## Computed mean nearest-neighbour distance, formation energy and density across crystals that contain antimony

This table gives the mean nearest-neighbour distance, formation energy and density of 13 crystals that contain antimony as calculated with PBE in the unnamed plane-wave code. The mean atomic mass is given for reference and is obtained from the formula alone.

| crystal | mean nearest-neighbour distance (Å) | formation energy (eV/atom) | density (g/cm³) | mean atomic mass (u) |
|---|---|---|---|---|
| LiSbSeS (Pm) | 2.560 | −0.630 | 4.2 | 60 |
| PrNi2Sb2 (I4/mmm) | 2.691 | −0.592 | 8.1 | 100 |
| Pt4Bi3Sb5 (R3) | 2.736 | −0.367 | 11.3 | 168 |
| NaScBi2Sb2 (Amm2) | 3.150 | −0.305 | 7.1 | 122 |
| Al3In3Sb2AsP3 (Pmm2) | 2.525 | −0.276 | 4.3 | 70 |
| Ga6SbAs3PN (Cm) | 2.326 | −0.188 | 5.1 | 67 |
| In3SbAs2 (Pm) | 2.705 | −0.184 | 5.4 | 103 |
| Ga7Sb6As (R3m) | 2.644 | −0.176 | 5.3 | 92 |
| Ga7Sb6P (R3m) | 2.620 | −0.166 | 5.2 | 89 |
| In2SbAs (P-4m2) | 2.762 | −0.162 | 5.4 | 107 |
| NiSb3 (Im-3) | 2.590 | −0.136 | 7.1 | 106 |
| Ag6BiSb (P-6m2) | 2.830 | 0.137 | 9.0 | 122 |
| GaInB2Sb4 (Cm) | 2.432 | 0.340 | 5.7 | 87 |

For this set of crystals, knowing the density says little about the formation energy. If only the 4 crystals that contain gallium are taken, the mean formation energy is −0.047 eV/atom. For the crystals that remain it is −0.279 eV/atom.